Computed Fermi velocity, density and mean nearest-neighbour distance across crystals with the antifluorite structure

For 6 crystals with the antifluorite structure, the table gives Fermi velocity, density and mean nearest-neighbour distance. The values come from revPBE calculations that I run in GPAW 26.7.0. The column with the mean atomic mass needs no calculation beyond the formula.

```
crystal  mean Fermi velocity (×10⁵ m/s)  mean atomic mass (u)  density (g/cm³)  mean nearest-neighbour distance (Å)
Ga2Pt                               9.7                   112             10.1                                2.617
Mg2Pt                               9.6                    81              6.4                                2.739
Al2W                                3.7                    79              6.8                                2.659
Ti2Ni                               1.8                    51              5.0                                2.546
Al2Pt                               9.9                    83              7.7                                2.589
In2Pt                              10.9                   142             10.3                                2.816
```

The density and the mean atomic mass mostly go together. A higher density usually comes with a higher mean atomic mass. Al2W and Mg2Pt go against this: Al2W has the higher density (6.8 g/cm³ against 6.4 g/cm³), yet its mean atomic mass is lower, 79 u against 81 u. Although Mg2Pt has heavier atoms than Al2W, it is the less dense of the two. Its volume per atom is 21.099 Å³ compared with 19.304 Å³, and that outweighs the extra mass. With one element going down a group (Al2Pt 7.7 g/cm³, Ga2Pt 10.1 g/cm³, In2Pt 10.3 g/cm³), the density rises step by step. Ti2Ni has the lowest density, 5.0 g/cm³, and In2Pt the highest, 10.3 g/cm³.